### Table of density and mean nearest-neighbour distance for crystals of three elements

The density and mean nearest-neighbour distance of 9 crystals of three elements are tabulated below. I obtained them from calculations with PET-MAD-S 1.6, carried out in UPET. Mean atomic mass is fixed by the formula, so it is not a result of these calculations.

| crystal | mean atomic mass (u) | density (g/cm³) | mean nearest-neighbour distance (Å) |
|---|---|---|---|
| HgCN2 (R-3m) | 60.2 | 7.127 | 1.53 |
| WSi2C3 (P3m1) | 46.0 | 6.913 | 1.90 |
| Ga3AlN4 (R3m) | 36.5 | 5.444 | 1.92 |
| W2Mo5N7 (P-6m2) | 67.5 | 11.095 | 2.16 |
| Hf3NbC4 (Pm-3m) | 84.6 | 11.597 | 2.30 |
| Cd2HgS3 (I-4m2) | 86.9 | 5.629 | 2.55 |
| TiAlRu (Amm2) | 58.6 | 6.377 | 2.60 |
| LiAlTe2 (I-42d) | 72.3 | 3.995 | 2.66 |
| GaIn2Te3 (Immm) | 113.7 | 6.585 | 3.04 |

The data show a positive link between mean nearest-neighbour distance and mean atomic mass, although some crystals may not follow it. An example against the trend: Ga3AlN4 has a larger mean nearest-neighbour distance than HgCN2, 1.92 Å compared with 1.53 Å, and still a lower mean atomic mass, 36.5 u compared with 60.2 u. No crystal in the table exceeds GaIn2Te3 in mean nearest-neighbour distance (3.04 Å), and none falls below HgCN2 (1.53 Å).